Calculated net spin moment per atom and degree of spin polarisation near the Fermi level of crystals of space group P4/mmm

For 9 crystals of space group P4/mmm, the net spin moment per atom and degree of spin polarisation near the Fermi level listed here were obtained from calculations with PBEsol, carried out in CP2K. Structural relaxation preceded these calculations and was carried out with r2SCAN. It should be understood that the mean atomic mass follows from the formula and is not a calculated result.

| crystal | mean atomic mass (u) | net moment per atom (μB) | degree of spin polarisation (%) |
|---|---|---|---|
| BaSrCo2O6 | 43.9 | 0.56 | 70 |
| SrYFe2O5 | 40.9 | 0.85 | 52 |
| Ba2NbFeO6 | 51.9 | 0.43 | 45 |
| HfNbV2N4 | 53.7 | 0.32 | 41 |
| MnFe2CoPt2 | 102.6 | 2.08 | 40 |
| Al4CoPtRh2 | 71.0 | 0.08 | 23 |
| CrSO6 | 22.5 | 0.09 | 14 |
| La2AlRuO6 | 50.2 | 0.08 | 8 |
| Ba2HfRuO6 | 65.0 | 0.18 | 5 |

The net spin moment per atom generally increases with the degree of spin polarisation near the Fermi level. Where the degree of spin polarisation near the Fermi level is higher, the net spin moment per atom is for the most part larger too. An exception is found in Al4CoPtRh2 and Ba2HfRuO6. The degree of spin polarisation near the Fermi level of Al4CoPtRh2 is higher (23 % against 5 %), but its net spin moment per atom, at 0.08 μB, is smaller than that of Ba2HfRuO6, at 0.18 μB. An additional case of this kind is given by BaSrCo2O6 and MnFe2CoPt2, for which the higher degree of spin polarisation near the Fermi level belongs to BaSrCo2O6 (70 %, compared with 40 % for MnFe2CoPt2), whereas the net spin moment per atom of BaSrCo2O6 is smaller (0.56 μB, compared with 2.08 μB). Of the crystals listed, 3 contain iron. Their mean degree of spin polarisation near the Fermi level is 46 %, compared with 27 % for the others. The degree of spin polarisation near the Fermi level ranges from 5 % for Ba2HfRuO6 to 70 % for BaSrCo2O6.